Minimum optical phonon frequency and effective electron mass of crystals that contain selenium from calculation

For 12 crystals that contain selenium, the minimum optical phonon frequency and effective electron mass given below were calculated with PBEsol using GPAW.

| crystal | structure | min. optical phonon at Γ (cm⁻¹) | electron mass (mₑ) |
|---|---|---|---|
| Cd4TeSe3 | P-43m | 39 | 0.045 |
| CdCu2SiSe2S2 | Fmm2 | 48 | 0.125 |
| NaAsSe2 | R3m | 91 | 0.140 |
| MgCdSeS | P3m1 | 55 | 0.161 |
| MgZnSe2 | R-3m | 59 | 0.216 |
| MgPb2SeS2 | P3m1 | -26 | 0.253 |
| RbLiSe | P4/nmm | 68 | 0.253 |
| Sn2SeO3 | R-3m | 66 | 0.261 |
| NaGaSe2 | I4/mcm | 75 | 0.322 |
| SrMgSe2 | R-3m | 116 | 0.402 |
| Na6Se2ClO8F | Fm-3m | 58 | 0.551 |
| ZrHfSe2S2 | C2 | 43 | 1.052 |

- The minimum optical phonon frequency ranges from -26 cm⁻¹ for MgPb2SeS2 to 116 cm⁻¹ for SrMgSe2.
- In this table, the minimum optical phonon frequency and the effective electron mass show no clear relation.
- A mean minimum optical phonon frequency of 30 cm⁻¹ holds for the 4 crystals that contain sulfur, against 72 cm⁻¹ for the rest.

In the table of phonon frequencies, a negative value stands for an imaginary frequency. An imaginary frequency means that the structure is not stable in this form.